Calculated elastic constant C12, linear thermal expansion coefficient at 300 K, Young's modulus and longitudinal speed of sound of crystals that contain copper

Using UPET at the PET-OMAD-S level, we have calculated the elastic constant C12, linear thermal expansion coefficient at 300 K, Young's modulus and longitudinal speed of sound of 17 crystals that contain copper. The results are collected in the table below.

| crystal | C12 (GPa) | linear thermal expansion at 300 K (×10⁻⁶/K) | Young's modulus (GPa) | longitudinal speed of sound (km/s) |
|---|---|---|---|---|
| K3Cu3P2 (R-3m) | 13.6 | 36.64 | 32.02 | 3.6 |
| TlCuSe2 (I-42d) | 48.0 | 8.74 | 48.80 | 3.4 |
| AlCuTe2 (I-42d) | 47.1 | 6.84 | 56.70 | 4.0 |
| CuSe2 (Pa-3) | 65.5 | 12.47 | 62.89 | 4.0 |
| Cu2HgSiSe4 (I-42m) | 59.8 | 6.83 | 61.73 | 3.9 |
| NbCu3Te4 (P-43m) | 21.3 | 12.97 | 45.84 | 3.0 |
| Ba2CuClO2 (R-3m) | 38.8 | 13.26 | 36.72 | 3.7 |
| CuPN2 (I-42d) | 165.4 | 7.07 | 253.34 | 8.0 |
| TiAlCu2 (Heusler) | 118.7 | 13.83 | 134.20 | 5.6 |
| Cu3AsSe4 (P-43m) | 62.1 | 8.84 | 50.75 | 4.1 |
| CuW (P4/nmm) | 223.0 | 8.51 | 195.50 | 4.6 |
| NiCuSb2 (P-3m1) | 70.9 | 14.79 | 106.23 | 4.2 |
| Hf2Cu (I4/mmm) | 71.9 | 10.74 | 121.40 | 3.7 |
| YCu2Sn (Heusler) | 75.9 | 17.20 | 89.42 | 4.2 |
| Cu2ZnSnS4 (I-42m) | 66.5 | 7.43 | 74.35 | 4.9 |
| Cu2Sb (P4/nmm) | 59.4 | 21.18 | 94.37 | 4.1 |
| NbCu3Se4 (P-43m) | 16.9 | 9.76 | 55.29 | 3.4 |

The data provide no clear evidence of a correlation between the linear thermal expansion coefficient at 300 K and the elastic constant C12. The linear thermal expansion coefficient at 300 K is largest for K3Cu3P2, at 36.64 ×10⁻⁶/K, and smallest for Cu2HgSiSe4, at 6.83 ×10⁻⁶/K.